Calculations with UPET at the PET-OMat-S+D3(BJ) level supply the change in volume per atom, distance to the site's neighbours and substitution energy of the 7 point defects in crystals that contain aluminium assembled in the table.

```
crystal,crystal structure,defect,change in volume (%),mean distance to neighbours (Å),substitution energy (eV)
LuAl2BiO6,R3,"Sc-doped, cell of 40 atoms",-1.41,2.2009,-5.4
Al3SbAsP,P3m1,"Se-doped, cell of 24 atoms",1.52,2.5850,0.2
GaAlP2,P-4m2,"Zn-doped, cell of 32 atoms",0.02,2.3547,0.8
Al2SeS,P-6m2,"Hg-doped, cell of 32 atoms",0.70,2.6048,1.4
Al2CS,P3m1,"Si-doped, cell of 36 atoms",-0.46,1.7807,1.5
AlGaIn2P4,P3m1,"Hg-doped, cell of 32 atoms",1.35,2.5329,1.9
YAlN2,R-3m,"Zn-doped, cell of 28 atoms",-2.41,2.3119,3.8
```

The largest distance to the site's neighbours in the set belongs to Hg-doped Al2SeS (2.6048 Å), and the smallest to Si-doped Al2CS (1.7807 Å). In most of these crystals a larger distance to the site's neighbours is matched by a larger change in volume per atom, although this holds as a tendency rather than a rule. A counterexample is provided by Zn-doped YAlN2, whose distance to the site's neighbours is larger than that of Si-doped Al2CS (2.3119 Å against 1.7807 Å) while its change in volume per atom is smaller (-2.41 % against -0.46 %). Those 3 crystals in the table that contain phosphorus show a mean distance to the site's neighbours of 2.4909 Å, the rest one of 2.2246 Å. Only neutral defects are considered, and their energies are stated for atoms exchanged with the pure elements.